Crystals that contain phosphorus: mean nearest-neighbour distance and minimum optical phonon frequency

Using VASP with SCAN, we calculated the mean nearest-neighbour distance and minimum optical phonon frequency of 10 crystals that contain phosphorus. Here are the numbers. The mean atomic mass column is derived from the formula alone and is not part of the computed results.

| crystal | structure | mean nearest-neighbour distance (Å) | mean atomic mass (u) | min. optical phonon at Γ (cm⁻¹) |
|---|---|---|---|---|
| MgBe2P2 | P-3m1 | 2.29 | 21 | 206.9 |
| BP | wurtzite | 1.95 | 21 | 237.0 |
| GaB3P4 | P-43m | 2.05 | 28 | 214.8 |
| Al2BAsP2 | I-4m2 | 2.23 | 34 | 65.3 |
| InBPN | P3m1 | 1.82 | 43 | 94.9 |
| Al2GaAsP2 | I-4m2 | 2.38 | 43 | 103.0 |
| Al4As3P | P-43m | 2.41 | 45 | 106.1 |
| Al2InAsP2 | I-4m2 | 2.42 | 51 | 32.9 |
| Ga2SbP | P-4m2 | 2.47 | 73 | 25.7 |
| In2SbP | P-4m2 | 2.65 | 96 | -43.7 |

- Of all the crystals listed, BP has the highest minimum optical phonon frequency at 237.0 cm⁻¹, while In2SbP has the lowest at -43.7 cm⁻¹.
- The mean atomic mass and the minimum optical phonon frequency mostly move in opposite directions here. A crystal with a higher mean atomic mass usually has a lower minimum optical phonon frequency.
- The trend does not hold for Al4As3P and Al2BAsP2. The mean atomic mass is 45 u for Al4As3P and 34 u for Al2BAsP2, while the minimum optical phonon frequency is 106.1 cm⁻¹ for Al4As3P, which is higher than the 65.3 cm⁻¹ of Al2BAsP2.
- Among the 3 crystals that contain indium, the mean minimum optical phonon frequency comes to 28.0 cm⁻¹. The other crystals reach a mean of 137.0 cm⁻¹.

Keep in mind when reading the phonon table that a negative frequency is really an imaginary one, and it signals that this form of the structure is not stable.